## Lattice parameter a, Debye temperature and Poisson's ratio in crystals of space group Pm-3n that contain aluminium

For this comparison I took 6 crystals of space group Pm-3n that contain aluminium and calculated their lattice parameter a, Debye temperature and Poisson's ratio with PET-OMAD-S, using UPET 0.3.1.

| crystal | a (Å) | elastic Debye temperature (K) | Poisson's ratio |
|---|---|---|---|
| AlMo3 | 4.9188 | 524 | 0.25 |
| Al3Pt | 4.9406 | 361 | 0.31 |
| AlW3 | 4.9560 | 382 | 0.28 |
| Nb3Al | 5.1460 | 319 | 0.35 |
| Ta3Al | 5.1482 | 282 | 0.33 |
| Zr3Al | 5.4778 | 307 | 0.32 |

The lattice parameter a and the Debye temperature largely move against each other: the larger the one, the lower the other, as a rule. AlW3 and Al3Pt break the pattern. With 4.9560 Å, AlW3 has the larger lattice parameter a (against 4.9406 Å for Al3Pt), while its Debye temperature of 382 K is higher than the 361 K of Al3Pt. Of all the crystals in the table, AlMo3 has the highest Debye temperature, 524 K. The lowest Debye temperature, 282 K, belongs to Ta3Al.